Mean nearest-neighbour distance, formation energy and effective hole mass computed for crystals of space group Imm2

Calculated quantities: mean nearest-neighbour distance, formation energy and effective hole mass. Set: 16 crystals of space group Imm2. Method: r2SCAN. Program: unnamed code.

```
crystal       mean nearest-neighbour distance (Å)  formation energy (eV/atom)  hole mass (mₑ)
Ga2In3N5                                     2.02                       -0.27           0.158
Ga5As4P                                      2.42                       -0.47           0.175
Ca3MgSe4                                     2.79                       -1.96           0.439
Y3AlInN5                                     2.29                       -1.26           0.524
Al5Sb2As3                                    2.50                       -0.46           0.314
AlGa2SbP2                                    2.43                       -0.40           0.214
In5As3P2                                     2.59                       -0.38           0.079
Cs3Rb2Ca2As3                                 3.44                       -0.72           0.829
Cd5Hg2Te6Se                                  2.79                       -0.48           0.141
Si7Ge3                                       2.37                        0.01           0.185
Al2In3As5                                    2.51                       -0.48           0.150
AlGa2AsP2                                    2.38                       -0.56           0.283
AlGa2SbAs2                                   2.50                       -0.38           0.139
LuYIn2O6                                     2.13                       -2.72           1.337
NaLi3Cu4O4                                   1.89                       -1.21           4.382
YSc3InN5                                     2.27                       -1.65           0.462
```

The largest value of formation energy is found for Si7Ge3, the smallest for LuYIn2O6. The two values are 0.01 eV/atom and -2.72 eV/atom. In general, where the effective hole mass is larger, the formation energy is lower. The tendency does not hold for Si7Ge3 compared with Cd5Hg2Te6Se. Although the effective hole mass of Si7Ge3 is larger (0.185 mₑ against 0.141 mₑ), its formation energy, 0.01 eV/atom, is higher than the -0.48 eV/atom of Cd5Hg2Te6Se. Another exception occurs for AlGa2SbP2 relative to Al2In3As5. Effective hole mass: 0.214 mₑ for AlGa2SbP2, 0.150 mₑ for Al2In3As5, so the effective hole mass of AlGa2SbP2 is larger. Formation energy: -0.40 eV/atom for AlGa2SbP2, -0.48 eV/atom for Al2In3As5, so the formation energy of AlGa2SbP2 is higher. The 3 crystals that contain yttrium have a mean formation energy of -1.88 eV/atom. The others have a mean of -0.60 eV/atom.